# Bulk modulus, mean nearest-neighbour distance, density and minimum optical phonon frequency for a set of crystals of space group C2

What follows is a table of 11 crystals of space group C2 with their bulk modulus, mean nearest-neighbour distance, density and minimum optical phonon frequency, each value calculated with PBEsol in VASP 6.6.1.

```
crystal	bulk modulus (GPa)	mean nearest-neighbour distance (Å)	density (g/cm³)	min. optical phonon at Γ (cm⁻¹)
Ti2GeO6	9.44	1.77	2.85	81
GeC3O8	91.41	1.41	3.69	144
YScSi2O7	150.63	1.73	3.76	126
Li4YTaO6	105.51	2.04	5.38	96
Sn2CO6	36.43	1.64	5.41	76
Zn2Cd2Te3Se	48.53	2.57	5.78	41
Al2Au2SeS3	51.15	2.31	6.21	32
In3Cu5O4	32.28	1.94	6.22	24
Te8S	33.07	2.77	6.33	31
Te8Se	35.26	2.83	6.53	31
Te8O	34.91	2.61	6.59	28
```

The minimum optical phonon frequency and the density broadly run against each other here, so that a higher minimum optical phonon frequency usually comes with a lower density. An example that does not follow the pattern is YScSi2O7, whose minimum optical phonon frequency of 126 cm⁻¹ exceeds the 81 cm⁻¹ of Ti2GeO6, while the density of YScSi2O7 (3.76 g/cm³) is higher than that of Ti2GeO6 (2.85 g/cm³). The highest minimum optical phonon frequency belongs to GeC3O8 and the lowest minimum optical phonon frequency belongs to In3Cu5O4, with values of 144 cm⁻¹ and 24 cm⁻¹.